Table of band gaps, crystals that contain zinc

For 8 crystals that contain zinc I calculated band gaps with PBEsol+D3(BJ)+SOC. The runs were done in GPAW, and the results are in the table. Before these calculations, all crystal structures were relaxed with PBEsol. Mean atomic mass comes from the formula alone, not from the calculations.

| crystal | structure | band gap (eV) | mean atomic mass (u) |
|---|---|---|---|
| MgZnSeS | R3m | 1.8 | 50.2 |
| ZnIn2S4 | I-4 | 1.5 | 60.5 |
| Zn4SeS3 | P3m1 | 1.4 | 54.6 |
| CdZnS2 | P-4m2 | 1.3 | 60.5 |
| ZnTe | wurtzite | 0.9 | 96.5 |
| ZnIn2Se4 | I-4 | 0.8 | 87.3 |
| ZnIn2Te4 | I-4 | 0.5 | 115.1 |
| ZnSiSb2 | P3m1 | 0.0 | 84.2 |

Sorting by band gap roughly reverses the order by mean atomic mass, with a larger band gap usually meaning a lower mean atomic mass. Compare ZnTe with ZnSiSb2: band gap 0.9 eV against 0.0 eV, so ZnTe has the larger band gap. Its mean atomic mass, 96.5 u, is still higher than the 84.2 u of ZnSiSb2. Band gap ranges from 0.0 eV for ZnSiSb2 to 1.8 eV for MgZnSeS. Band gap decreases steadily down the group: ZnIn2S4 1.5 eV, ZnIn2Se4 0.8 eV, ZnIn2Te4 0.5 eV.